Calculated effective electron mass, mean nearest-neighbour distance and band gap of crystals of three elements

This table holds calculated effective electron mass, mean nearest-neighbour distance and band gap for 12 crystals of three elements, obtained with PBE+D3(BJ) in CP2K 2026.2.

| crystal | electron mass (mₑ) | mean nearest-neighbour distance (Å) | band gap (eV) |
|---|---|---|---|
| ZnCdTe2 (P3m1) | 0.1 | 2.7226 | 0.782 |
| Al2GaAs3 (I-4m2) | 0.1 | 2.4567 | 1.269 |
| GaCuS2 (I-42d) | 0.1 | 2.2891 | 0.710 |
| HgPbSe2 (P3m1) | 0.1 | 2.7492 | 0.499 |
| Mg3SbAs (C2/m) | 0.2 | 2.7206 | 0.359 |
| B2PN (P-4m2) | 0.3 | 1.7295 | 0.536 |
| Ca2NF (P-3m1) | 0.4 | 2.4461 | 1.667 |
| Sr2SO (R-3m) | 0.4 | 2.7349 | 2.376 |
| CsCaF3 (cubic perovskite) | 0.5 | 2.4696 | 6.987 |
| Cs3KF4 (Pm-3m) | 0.5 | 2.9785 | 5.113 |
| BaSrF4 (P4/mmm) | 0.5 | 2.5937 | 6.460 |
| SrSnS3 (Pnma) | 0.7 | 2.6548 | 0.636 |

Of all entries, the mean nearest-neighbour distance was largest for Cs3KF4 (2.9785 Å) and smallest for B2PN (1.7295 Å). The mean nearest-neighbour distance and the effective electron mass did not appear to be related in any clear way here. The mean nearest-neighbour distance of Al2GaAs3 (2.4567 Å) was close to that of Ca2NF (2.4461 Å), yet their effective electron mass differed clearly, 0.1 mₑ against 0.4 mₑ.